Computed band gap, formation energy and effective electron mass for selected crystals of space group Cc

The values in the table were not taken from experiment but calculated with PBEsol in VASP: they gave the band gap, formation energy and effective electron mass of 15 crystals of space group Cc. Only the mean atomic mass was independent of the calculations, being fixed by the formula of each crystal.

| crystal | mean atomic mass (u) | band gap (eV) | formation energy (eV/atom) | electron mass (mₑ) |
|---|---|---|---|---|
| TaCu3As2I2 | 97 | 0.4 | -0.08 | 1.276 |
| AlGaInSb3 | 96 | 0.3 | -0.10 | 0.023 |
| AgHgAsS3 | 80 | 1.1 | -0.15 | 0.647 |
| AgHgPS3 | 73 | 1.1 | -0.17 | 0.461 |
| Zn4Te3S | 85 | 0.9 | -0.46 | 0.114 |
| Si3Ge2SnN8 | 33 | 2.7 | -0.63 | 0.356 |
| RbZnH2I3O | 69 | 2.8 | -1.12 | 0.314 |
| Ca2MgTe3 | 81 | 2.7 | -1.15 | 0.263 |
| Ti2SiN4 | 26 | 1.3 | -1.25 | 1.617 |
| Ca2MgSe3 | 57 | 2.9 | -1.54 | 0.272 |
| MgZn3O4 | 36 | 1.3 | -1.80 | 0.203 |
| Al2Ga2CO4 | 30 | 3.3 | -1.88 | 0.345 |
| LiNbSO2 | 33 | 0.7 | -2.00 | 0.599 |
| AlGaPbO4 | 53 | 3.7 | -2.13 | 1.031 |
| Sc4Ga2Ge3O15 | 32 | 3.6 | -2.59 | 0.464 |

On the whole, the mean atomic mass was higher where the formation energy was higher. This did not hold for Ti2SiN4 and AlGaPbO4. Although the formation energy was higher for Ti2SiN4 (-1.25 eV/atom) than for AlGaPbO4 (-2.13 eV/atom), the mean atomic mass of Ti2SiN4 (26 u) was lower than that of AlGaPbO4 (53 u). In this set, the formation energy ranged from -2.59 eV/atom for Sc4Ga2Ge3O15 to -0.08 eV/atom for TaCu3As2I2. Averaged over the 6 crystals that contain oxygen, the formation energy was -1.92 eV/atom. The remaining crystals averaged -0.61 eV/atom.

It should be kept in mind that calculations like these do not show whether all of these crystals can be made. Some exist only on paper.